# Comparing crystals that contain zirconium by formation energy, band gap and mean nearest-neighbour distance

The following table holds results for 7 crystals that contain zirconium, namely their formation energy, band gap and mean nearest-neighbour distance. These were computed with PBEsol in VASP 6.6.1. The mean atomic mass is taken from the formula of each crystal and does not come from the calculations.

| crystal | structure | formation energy (eV/atom) | band gap (eV) | mean atomic mass (u) | mean nearest-neighbour distance (Å) |
|---|---|---|---|---|---|
| ZrGeO4 | Pc | -2.64 | 3.55 | 38.0 | 1.869 |
| Ba4Zr2HfSnO12 | P4/mmm | -3.16 | 3.32 | 61.0 | 2.249 |
| Ba4Zr2HfPbO12 | I4/mmm | -3.05 | 2.63 | 65.5 | 2.252 |
| ZrHfCd2O6 | R3 | -2.57 | 2.49 | 59.1 | 2.086 |
| ZrMoCS | P3m1 | -0.87 | 0.00 | 57.8 | 2.304 |
| Zr3Mo2N5 | R-3m | -1.30 | 0.00 | 53.6 | 2.212 |
| ZrHfW2Si4 | Pm | -0.41 | 0.00 | 93.7 | 2.527 |

Among the crystals, 4 contain oxygen. Their mean band gap is 3.00 eV, compared with 0.00 eV for the remaining ones. The formation energy mostly runs against the band gap, so that a larger band gap tends to come with a lower formation energy. This does not hold for ZrGeO4 and Ba4Zr2HfSnO12. Although ZrGeO4 has the larger band gap of the two (3.55 eV against 3.32 eV), its formation energy is higher, at -2.64 eV/atom against -3.16 eV/atom.